In this section we turn to 19 point defects in crystals that contain oxygen, whose maximum shift of a host atom and defect formation energy were calculated with MACE-MPA-0 using MACE 0.3.16 and are set out in the table below.

```
crystal	crystal structure	defect	max. shift of a host atom (Å)	defect formation energy (eV)
KBa4Sb3O	I4/mcm	O interstitial, cell of 37 atoms	0.31	-2.5
Ga2InCuO4	P-6m2	O interstitial, cell of 33 atoms	0.20	-1.5
Cu2O	Pn-3m	Cu vacancy, cell of 23 atoms	0.15	-0.6
Y2O3	P-3m1	O vacancy (4-fold site), cell of 29 atoms	0.18	0.0
Al3InO6	R3	Li interstitial, cell of 41 atoms	0.24	0.1
LiInO	P4/mmm	In interstitial, cell of 25 atoms	1.93	0.2
Ba2IrO4	I4/mmm	O interstitial, cell of 36 atoms	0.37	0.4
ZrHf3O8	I-42m	H interstitial, cell of 25 atoms	0.48	0.7
ScAlCO	P6_3mc	H interstitial, cell of 33 atoms	0.12	0.8
MgZnO2	P3m1	Mg interstitial, cell of 37 atoms	0.69	1.2
SiO2	P3_221	H interstitial, cell of 28 atoms	0.45	1.3
ZnO	zinc blende	Zn vacancy, cell of 31 atoms	0.17	1.4
Zn2CdO3	P6_3mc	Cd vacancy, cell of 35 atoms	0.36	3.9
HfSnO4	F-43m	O vacancy, cell of 23 atoms	0.48	4.2
HfTiO4	C2/m	O vacancy (site 2 of 4), cell of 35 atoms	0.18	5.4
YScSi2O7	C2	Si vacancy, cell of 32 atoms	1.28	12.3
AlGaO3	Cm	Al vacancy (6-fold site), cell of 29 atoms	0.41	12.6
Si3GeO8	C2/m	Si vacancy (site 1 of 2), cell of 35 atoms	0.15	13.4
K2TaNbO6	Fm-3m	Nb vacancy, cell of 39 atoms	0.12	16.2
```

As far as this set of crystals is concerned, the defect formation energy gives no clear indication of the maximum shift of a host atom. Averaged over the 3 crystals that contain indium, the maximum shift of a host atom comes to 0.79 Å, compared with 0.37 Å for the remainder.